Calculated volume per atom, elastic constant C11, elastic constant C12 and density for crystals of space group P4/mmm

The table lists the volume per atom, elastic constant C11, elastic constant C12 and density of 7 crystals of space group P4/mmm, calculated with rigid-ion Morse in LAMMPS 22 Jul 2025.

| crystal | volume per atom (Å³) | C11 (GPa) | C12 (GPa) | density (g/cm³) |
|---|---|---|---|---|
| SrZrAl2O6 | 10.17 | 263.47 | 212.3 | 5.367 |
| SrCaGe2O6 | 10.87 | 306.77 | 160.1 | 5.637 |
| SrZnO2 | 13.93 | 159.80 | 71.7 | 5.514 |
| SrCaSn2O6 | 13.20 | 299.61 | 86.6 | 5.800 |
| BaSrTiSnO6 | 13.11 | 256.91 | 107.7 | 6.174 |
| Ca2ZrSnO6 | 13.50 | 290.87 | 148.4 | 4.748 |
| Ba2CaSn3O9 | 13.67 | 277.08 | 97.2 | 6.598 |

Compared pair by pair, the crystal whose volume per atom is larger usually has the lower elastic constant C12. Ca2ZrSnO6 and SrCaSn2O6 go against this tendency. Ca2ZrSnO6 has the larger volume per atom (13.50 Å³ against 13.20 Å³), yet its elastic constant C12 is higher: 148.4 GPa against 86.6 GPa. Of all entries, SrZrAl2O6 has the highest elastic constant C12 (212.3 GPa) and SrZnO2 the lowest elastic constant C12 (71.7 GPa).